For 6 crystals of space group I-42m, the elastic constant C13, elastic constant C11, bulk modulus and Debye temperature come from calculations with PET-OMAD-S in UPET 0.3.1. The table collects them.

| crystal | C13 (GPa) | C11 (GPa) | bulk modulus (GPa) | elastic Debye temperature (K) |
|---|---|---|---|---|
| GaCd2AgSe4 | 46 | 68.5 | 53.3 | 196.3 |
| Ag3AsS4 | 56 | 72.6 | 61.6 | 195.3 |
| AlAgHg2Se4 | 48 | 68.1 | 54.1 | 173.8 |
| Cu2HgGeTe4 | 44 | 67.2 | 51.4 | 180.7 |
| Al4SbAs2P | 50 | 98.2 | 65.8 | 364.9 |
| Ge4SnPb3 | 37 | 55.9 | 43.4 | 157.3 |

The elastic constant C11 and the Debye temperature tend to rise together. A higher elastic constant C11 usually comes with a higher Debye temperature. Ag3AsS4 and GaCd2AgSe4 break the tendency. With 72.6 GPa, Ag3AsS4 has a higher elastic constant C11 than GaCd2AgSe4, which has 68.5 GPa. Yet the Debye temperature of Ag3AsS4, 195.3 K, is lower than that of GaCd2AgSe4, 196.3 K. The Debye temperature is highest for Al4SbAs2P (364.9 K) and lowest for Ge4SnPb3 (157.3 K).